Crystals of three elements: transverse speed of sound, bulk modulus, effective electron mass and refractive index

Scope: 12 crystals of three elements. Quantities: transverse speed of sound, bulk modulus, effective electron mass and refractive index. All were calculated with PBEsol in VASP.

<table>
<tr><th>crystal</th><th>structure</th><th>transverse speed of sound (km/s)</th><th>bulk modulus (GPa)</th><th>electron mass (mₑ)</th><th>long-wavelength refractive index</th></tr>
<tr><td>RbAu3Se2</td><td>P-3m1</td><td>0.9</td><td>16</td><td>0.297</td><td>2.732</td></tr>
<tr><td>K8TeSe3</td><td>Pm-3m</td><td>1.8</td><td>16</td><td>0.312</td><td>1.849</td></tr>
<tr><td>Cs2PdF6</td><td>Fm-3m</td><td>1.3</td><td>17</td><td>3.129</td><td>1.544</td></tr>
<tr><td>KTlCl2</td><td>P-3m1</td><td>1.4</td><td>20</td><td>0.436</td><td>1.806</td></tr>
<tr><td>Cs3RbF4</td><td>Pm-3m</td><td>1.6</td><td>26</td><td>0.422</td><td>1.533</td></tr>
<tr><td>ZrW2O8</td><td>C2/m</td><td>2.1</td><td>27</td><td>0.790</td><td>1.989</td></tr>
<tr><td>B3AsO6</td><td>C2</td><td>3.4</td><td>54</td><td>1.379</td><td>1.796</td></tr>
<tr><td>MgCd2S3</td><td>P3m1</td><td>2.1</td><td>60</td><td>0.162</td><td>2.338</td></tr>
<tr><td>CuBS2</td><td>I-42d</td><td>4.0</td><td>128</td><td>0.439</td><td>2.925</td></tr>
<tr><td>SrZrO3</td><td>Pnma</td><td>4.0</td><td>161</td><td>0.668</td><td>2.161</td></tr>
<tr><td>LuScO3</td><td>P-3m1</td><td>2.4</td><td>176</td><td>1.132</td><td>2.191</td></tr>
<tr><td>SiGeO4</td><td>Cmmm</td><td>5.6</td><td>262</td><td>0.342</td><td>1.971</td></tr>
</table>

For crystals that contain oxygen (5 of them), the average bulk modulus is 136 GPa. For the others it is 40 GPa. The trend is positive. Crystals whose bulk modulus is higher usually show a higher transverse speed of sound. KTlCl2 and K8TeSe3 do not fit. With 20 GPa against 16 GPa, KTlCl2 has the higher bulk modulus. Its transverse speed of sound, 1.4 km/s, is nonetheless lower than that of K8TeSe3, 1.8 km/s.